For each of 6 crystals of space group F-43m that contain palladium, the table records the minimum optical phonon frequency, formation energy and Fermi velocity as calculated with PBE in VASP.

\begin{tabular}{lrrr}
\hline
crystal & min. optical phonon at Γ (cm⁻¹) & formation energy (eV/atom) & mean Fermi velocity (×10⁵ m/s) \\
\hline
LiMgHgPd & 115 & -0.4474 & 9.37 \\
LiMgCdPd & 127 & -0.4586 & 9.27 \\
LiMgAuPd & 122 & -0.5341 & 8.39 \\
LuZnAlPd & 94 & -0.6224 & 6.37 \\
YZnAlPd & 89 & -0.6137 & 5.97 \\
ScZnAlPd & 104 & -0.6545 & 5.35 \\
\hline
\end{tabular}

- Crystals with a higher Fermi velocity tend to have a higher formation energy as well, although the relation is not strict.
- Compared with YZnAlPd, LuZnAlPd has the higher Fermi velocity (6.37 ×10⁵ m/s against 5.97 ×10⁵ m/s) and yet the lower formation energy (−0.6224 eV/atom against −0.6137 eV/atom).
- The formation energy is highest for LiMgHgPd and lowest for ScZnAlPd, the two values being −0.4474 eV/atom and −0.6545 eV/atom.